**Mean nearest-neighbour distance and density for a set of crystals that contain arsenic**

Using PET-OMat-S as implemented in UPET 0.3.1, the mean nearest-neighbour distance and density of 10 crystals that contain arsenic were calculated. The results are shown below. The mean atomic mass is included for comparison. It follows from the formula and was not calculated.

```
crystal	structure	mean nearest-neighbour distance (Å)	mean atomic mass (u)	density (g/cm³)
HoAs	rock salt	2.90	119.9	8.2
BaPd2As2	C2/m	2.72	100.0	7.6
AlIn3BiAs3	R3m	2.67	100.6	5.5
MnRhBiAs	P3m1	2.60	110.4	9.3
MgHgGePbAs4	I-4	2.57	100.6	5.9
CoPdBiAs	Pmm2	2.54	112.3	10.1
Zn2As3I	C2/c	2.54	80.4	5.5
Al2Ga2AsP3	Pm	2.39	45.2	3.5
InBBiAs	R3m	2.31	102.4	6.7
AlInAs2N4	P-4m2	2.07	43.5	5.2
```

Taken as a whole, the table shows a tendency for the density to be higher in crystals whose mean atomic mass is higher. AlIn3BiAs3 goes against this trend. Its mean atomic mass is higher than that of BaPd2As2, 100.6 u against 100.0 u. Yet its density is lower, 5.5 g/cm³ against 7.6 g/cm³. The lower density of AlIn3BiAs3 compared with BaPd2As2 comes from its volume per atom, 30.409 Å³ against 21.753 Å³. This outweighs the heavier atoms of AlIn3BiAs3, since density is simply mean atomic mass over volume per atom. The 3 crystals that contain aluminium have a mean density of 4.7 g/cm³, and the others one of 7.6 g/cm³. At 10.1 g/cm³, the density of CoPdBiAs is the highest listed here. The lowest value, 3.5 g/cm³, is that of Al2Ga2AsP3.